Computed electron affinity and band gap for films that contain selenium

We calculated the electron affinity and band gap of 10 films that contain selenium with r2SCAN+rVV10 in the unnamed plane-wave code. The table collects the results.

```
crystal          crystal structure    film  electron affinity (eV)  band gap (eV)
LiInSe2(010)                Pna2_1  12.8 Å                   4.021          2.290
Sc2GeTe3Se(010)               Imm2  14.5 Å                   4.186          0.435
Cu4SeO(110)                  P-43m   6.6 Å                   4.567          0.723
PbSe(110)                rock salt   8.8 Å                   3.426          1.344
PbSe2(100)                  I4/mcm  12.8 Å                   4.682          0.229
Pb3SeS2(010)                  Immm  12.0 Å                   3.101          1.523
SnPbSeS(11-20)                 R3m   8.5 Å                   3.403          1.189
SrAlGaSe4(101)              P4/nbm   7.2 Å                   3.505          2.416
Cu2GeSe2S(100)              Cmc2_1  17.3 Å                   4.351          0.581
Pb7SeS6(100)                  C2/m   8.6 Å                   3.915          0.882
```

- The electron affinity is largest for PbSe2(100) (4.682 eV) and smallest for Pb3SeS2(010) (3.101 eV).
- As a tendency, a smaller electron affinity is found together with a larger band gap.
- One exception is LiInSe2(010), whose band gap (2.290 eV) is larger than that of SnPbSeS(11-20) (1.189 eV) while its electron affinity (4.021 eV) is larger than that of SnPbSeS(11-20) (3.403 eV).